Onset of strong absorption and reflectance at 589 nm in a set of crystals of three elements

The table below gives the onset of strong absorption and reflectance at 589 nm of 7 crystals of three elements, calculated with r2SCAN (shifted to the G0W0@r2SCAN gap) in VASP.

```
crystal                    onset of absorption above 10 per μm (eV)  reflectance at 589 nm (%)
Mn3TeO6 (R-3)                                                   4.3                       10.9
SrBi2O6 (P-31m)                                                 3.7                       11.8
SnPbO3 (cubic perovskite)                                       4.6                       15.5
CuBS2 (I-42d)                                                   3.7                       23.6
W3MoO12 (I4mm)                                                  2.3                       24.6
MgSiAs2 (I-42d)                                                 3.0                       28.2
BeGeP2 (I-42d)                                                  3.3                       28.3
```

Of the crystals listed, BeGeP2 has the highest reflectance at 589 nm, at 28.3 %, and Mn3TeO6 the lowest reflectance at 589 nm, at 10.9 %. The onset of strong absorption and the reflectance at 589 nm broadly move in opposite directions: entries whose onset of strong absorption is higher mostly have a reflectance at 589 nm that is lower. An exception is BeGeP2 compared with W3MoO12: although the onset of strong absorption of BeGeP2 is higher (3.3 eV against 2.3 eV), its reflectance at 589 nm is higher (28.3 % against 24.6 %). If the table is divided according to whether the crystals contain oxygen, the 4 that do have a mean reflectance at 589 nm of 15.7 % and the rest 26.7 %.